**Calculated shear modulus and minimum optical phonon frequency for crystals of space group Pc**

Each row is one of 13 crystals of space group Pc, with its calculated shear modulus and minimum optical phonon frequency. The method was PET-MAD-S 1.6, and the program was UPET.

| crystal | shear modulus (GPa) | min. optical phonon at Γ (cm⁻¹) |
|---|---|---|
| Zn2SiGeN4 | 112.15 | 137.2 |
| TaNbAsP | 98.31 | 110.1 |
| ZrWN2O2 | 93.95 | 124.4 |
| TaNbAs2 | 91.67 | 103.4 |
| Mg2GeSnN4 | 77.70 | 127.6 |
| ZnPdP4 | 52.54 | 57.5 |
| WSnO5 | 47.26 | 26.4 |
| HfWS4 | 43.20 | 68.3 |
| ZrWS4 | 37.72 | 65.7 |
| ZrWSe4 | 31.99 | 47.1 |
| CdPdP4 | 31.44 | 60.7 |
| HgPdP4 | 27.80 | 43.6 |
| HfTiTe4 | 25.31 | 49.1 |

The minimum optical phonon frequency ranges from 26.4 cm⁻¹ for WSnO5 to 137.2 cm⁻¹ for Zn2SiGeN4. Where the shear modulus is higher, the minimum optical phonon frequency is mostly higher too.

WSnO5 breaks the tendency. With 47.26 GPa, its shear modulus is higher than the 31.44 GPa of CdPdP4. Its minimum optical phonon frequency of 26.4 cm⁻¹ is lower than the 60.7 cm⁻¹ of CdPdP4. Down one group of the periodic table: ZnPdP4 57.5 cm⁻¹, CdPdP4 60.7 cm⁻¹, HgPdP4 43.6 cm⁻¹. The minimum optical phonon frequency does not change in one direction throughout. The mean minimum optical phonon frequency is 129.7 cm⁻¹ for the 3 crystals that contain nitrogen, and 63.2 cm⁻¹ for the rest.